**Computed density, maximum zone-centre phonon frequency without LO shift and minimum optical phonon frequency across crystals that contain sulfur**

Here we look at 12 crystals that contain sulfur. Their density, maximum zone-centre phonon frequency without LO shift and minimum optical phonon frequency were calculated in UPET with PET-OMAD-S, and the table below shows the results. Only the mean atomic mass stands apart here, as it is obtained from the formula and not from the calculations.

```
crystal       structure  mean atomic mass (u)  density (g/cm³)  max. phonon at Γ, no LO shift (cm⁻¹)  min. optical phonon at Γ (cm⁻¹)
ZnBeS2             P3m1                  34.6              3.4                                   569                            110.5
ZnS            wurtzite                  48.7              4.2                                   337                             71.2
Cd3WS6            Fm-3m                  71.3              5.2                                   469                           -195.6
Mo2TeSO12          I4mm                  34.0              3.8                                  1193                           -108.0
Ca3Nb4Pb3S16       C2/m                  62.6              4.0                                   476                            -68.2
Hg5SeS4           I-4m2                 121.0              7.7                                   261                             16.3
MgGeS3              R-3                  38.6              3.4                                   367                            102.1
Hf3Sb2S3          P-62m                 109.4              8.2                                   381                             83.6
PdAsS             P2_13                  71.1              6.8                                   321                             89.6
Mg6Te2SeS3         P3m1                  48.0              3.0                                   370                             22.1
Ga2TeS           P4/mmm                  74.8              5.8                                   197                           -112.1
CdHg2SeS2        Cmc2_1                 109.4              6.9                                   281                             22.9
```

There is a general tendency in the table for the mean atomic mass to decrease as the maximum zone-centre phonon frequency without LO shift increases. Not every pair follows the trend. Compare Hf3Sb2S3 and PdAsS: the maximum zone-centre phonon frequency without LO shift is 381 cm⁻¹ for Hf3Sb2S3 and 321 cm⁻¹ for PdAsS, while the mean atomic mass is 109.4 u and 71.1 u, so here the mean atomic mass is higher for the crystal whose maximum zone-centre phonon frequency without LO shift is higher. The maximum zone-centre phonon frequency without LO shift is highest for Mo2TeSO12, at 1193 cm⁻¹, and lowest for Ga2TeS, at 197 cm⁻¹. When you look through the phonon frequencies in the table, keep in mind that a negative value stands for an imaginary frequency, so any such value shows that the structure is not stable in this form.